**Crystals of space group Pm: calculated band gaps**

We calculated the band gaps of 15 crystals of space group Pm with PBEsol+D3(BJ), using GPAW 26.7.0, and the results are collected in the table. For the structures themselves we relied on a previous relaxation with PBE+D3(BJ). The mean atomic mass comes straight from the formula and is not an outcome of the calculations.

| crystal | band gap (eV) | mean atomic mass (u) |
|---|---|---|
| InSb3Te4Se2 | 0.00 | 114.84 |
| Bi2SbAsTe3Se3 | 0.00 | 123.44 |
| BiSb3Te6 | 0.00 | 133.99 |
| InBiSbAsTe5Se | 0.00 | 123.75 |
| Bi3SbTe6 | 0.17 | 151.43 |
| Bi2Sb2Te3Se3 | 0.21 | 128.12 |
| In2SeS | 0.41 | 85.17 |
| Bi2SeS2 | 0.45 | 112.21 |
| Ga2In6Se5S3 | 0.47 | 82.46 |
| Ga4In4Se5S3 | 0.54 | 76.83 |
| Sn2SeS3 | 0.65 | 68.76 |
| Al2Ga2In4Se5S3 | 0.81 | 71.48 |
| Ga4Se3S | 0.85 | 68.48 |
| Al4Se3S | 1.11 | 47.11 |
| CdGeI4 | 1.75 | 115.44 |

As a rule, though not a strict one, the crystals with a higher mean atomic mass are those with a smaller band gap. One exception is CdGeI4 compared with Ga4In4Se5S3. Although the mean atomic mass of CdGeI4 is higher, at 115.44 u against 76.83 u, its band gap of 1.75 eV is larger than the 0.54 eV of Ga4In4Se5S3. Among the crystals, 6 contain tellurium. Their mean band gap is 0.06 eV, whereas that of the others is 0.78 eV. Compare InSb3Te4Se2 with CdGeI4. The mean atomic mass is almost equal (114.84 u against 115.44 u), while the band gap is 0.00 eV for the one and 1.75 eV for the other. Whether all of these crystals can be made is not something such calculations reveal. Some of them exist only on paper.